A comparison of effective electron mass and minimum direct gap for crystals of three elements

For this report, the effective electron mass and minimum direct gap of 15 crystals of three elements were calculated with revPBE using VASP, and the results are collected in the following table. All calculations were done on structures that had previously been relaxed with PBE.

| crystal | structure | electron mass (mₑ) | minimum direct gap (eV) |
|---|---|---|---|
| Zr3HfS8 | Pmm2 | 0.2 | 0.992 |
| InCu7O4 | C2/m | 0.2 | 0.683 |
| Ge5Te4S | Cm | 0.2 | 0.660 |
| SiGe3O8 | P3m1 | 0.4 | 2.942 |
| GaBiO3 | R-3c | 0.5 | 2.525 |
| AgBiO2 | C2/c | 0.5 | 1.676 |
| YGaO3 | R-3c | 0.5 | 3.806 |
| SiCO4 | P2_1 | 0.6 | 6.654 |
| SnSiO4 | P2_1 | 0.6 | 3.105 |
| Li7InO4 | C2/m | 0.7 | 1.334 |
| SiC3O8 | P3m1 | 0.8 | 2.132 |
| Y2GaH9 | P-3m1 | 0.9 | 2.688 |
| La3YO6 | P3m1 | 1.7 | 4.007 |
| LuSc3O6 | R3 | 2.0 | 4.478 |
| Sc3AlO6 | R3 | 2.5 | 4.479 |

There is a tendency in the table for a larger effective electron mass to go together with a larger minimum direct gap, even if not every crystal fits it. When Li7InO4 and SiGe3O8 are compared, the tendency is reversed: Li7InO4 has the larger effective electron mass, 0.7 mₑ against 0.4 mₑ, yet its minimum direct gap is smaller, 1.334 eV against 2.942 eV.